### Point defects in crystals that contain lanthanum and their calculated change in volume per atom and distance to the site's neighbours

The change in volume per atom and distance to the site's neighbours given below for 19 point defects in crystals that contain lanthanum come from calculations with PBE in the unnamed plane-wave code.

| crystal | crystal structure | defect | change in volume (%) | mean distance to neighbours (Å) |
|---|---|---|---|---|
| LaYTa2O8 | C2 | Sr-doped, cell of 48 atoms | 1.9 | 2.57 |
| LaMo6S8 | R-3 | Se-doped, cell of 30 atoms | 0.9 | 2.62 |
| LaNi2SiSn | I4mm | As-doped, cell of 25 atoms | 0.5 | 2.44 |
| LaAl3Ag | I4mm | Si-doped, cell of 45 atoms | −0.5 | 2.63 |
| La2Au5Pd5 | P-3m1 | Zr-doped, cell of 36 atoms | −1.3 | 3.48 |
| La5Sb3 | P6_3/mcm | Pb-doped, cell of 32 atoms | 0.6 | 3.54 |
| LaPd2Ge2 | I4/mmm | Zr-doped, cell of 25 atoms | −2.6 | 3.30 |
| La4BiSb3 | Pm-3m | Te-doped, cell of 32 atoms | −0.3 | 3.30 |
| LaY | P3m1 | 12.5% K | 1.9 | 3.75 |
| La4MgS6O | P6_3mc | Bi-doped, cell of 48 atoms | 1.4 | 2.89 |
| LaHf2AgO6 | Pmn2_1 | Cl-doped, cell of 40 atoms | 3.3 | 2.56 |
| La3GdPt4Bi4 | P-43m | Zn-doped, cell of 24 atoms | 1.1 | 3.06 |
| LaNbInC | P6_3mc | 25% Al | −1.6 | 3.38 |
| La4Zr3HfO14 | R-3m | F-doped, cell of 44 atoms | −0.1 | 2.26 |
| La2PN | R-3m | C-doped, +1% biaxial strain in the (0001) plane, cell of 28 atoms | 0.5 | 2.78 |
| La2CuO4 | Cmce | 6.25% N | −0.7 | 1.89 |
| La2FeCoSi2 | P-4m2 | Ga-doped, cell of 24 atoms | 0.7 | 2.45 |
| La2O3 | P-3m1 | 16.7% P | 17.0 | 3.01 |
| LaClO | P4/nmm | I-doped, cell of 48 atoms | 1.9 | 3.61 |

La2O3 with 16.7% P stands out with the largest change in volume per atom, 17.0 %, whereas the smallest value, −2.6 %, is found for Zr-doped LaPd2Ge2. Sorting the crystals by change in volume per atom gives no clear ordering of the distance to the site's neighbours.